The table below lists the volume per atom, minimum optical phonon frequency and density of 10 crystals of space group C2/m that contain nitrogen, which we calculate with SevenNet-0 in SevenNet.

| crystal | volume per atom (Å³) | min. optical phonon at Γ (cm⁻¹) | density (g/cm³) |
|---|---|---|---|
| TaCo2N3 | 8.8 | -134.5 | 10.72 |
| Ti4CN3 | 9.7 | 138.7 | 5.24 |
| WMo3N4 | 10.2 | 75.4 | 10.70 |
| HfTa2W4N7 | 10.7 | -143.7 | 15.29 |
| Mg2TaN3 | 10.7 | 42.7 | 7.01 |
| Zr3Hf2Ti2N7 | 11.4 | 81.4 | 8.59 |
| ZrHfN2 | 12.0 | 112.7 | 10.31 |
| Zr4CN3 | 12.5 | 130.3 | 6.95 |
| YScN2 | 13.2 | 143.3 | 5.09 |
| Bi4INO4 | 19.6 | -208.0 | 8.80 |

The minimum optical phonon frequency is highest for YScN2, at 143.3 cm⁻¹, and lowest for Bi4INO4, at -208.0 cm⁻¹. The table shows a general tendency for the density to decrease as the minimum optical phonon frequency increases, although not in every case. An exception is ZrHfN2: its minimum optical phonon frequency of 112.7 cm⁻¹ is higher than that of Mg2TaN3 (42.7 cm⁻¹), while its density of 10.31 g/cm³ is higher than that of Mg2TaN3 (7.01 g/cm³). The table lists imaginary phonon frequencies as negative numbers. Any negative value therefore marks a structure that is not stable in this form.